The calculations used LDA as implemented in SIESTA. They were carried out for 10 crystals of space group Cmmm. The table gives the resulting Fermi velocity and volume per atom.

| crystal | mean Fermi velocity (×10⁵ m/s) | volume per atom (Å³) |
|---|---|---|
| AlCo2Mo | 2.8 | 11.841 |
| HfMo2N | 3.6 | 13.951 |
| HfW2N | 3.7 | 14.045 |
| AuPt3 | 4.0 | 15.215 |
| NbCo2Mo | 4.1 | 12.720 |
| TiAl2W | 4.3 | 14.937 |
| Co2WMo | 4.9 | 12.326 |
| AgMo | 5.8 | 15.405 |
| NbMo3 | 7.3 | 15.626 |
| AlAg | 10.6 | 15.967 |

The table shows a tendency. A higher Fermi velocity usually comes with a larger volume per atom. An exception appears with Co2WMo and HfW2N. With 4.9 ×10⁵ m/s, Co2WMo has the higher Fermi velocity, while HfW2N has 3.7 ×10⁵ m/s. The volume per atom of Co2WMo, 12.326 Å³, is smaller than the 14.045 Å³ of HfW2N. Sorted by Fermi velocity, the table starts with AlCo2Mo at 2.8 ×10⁵ m/s. It ends with AlAg at 10.6 ×10⁵ m/s.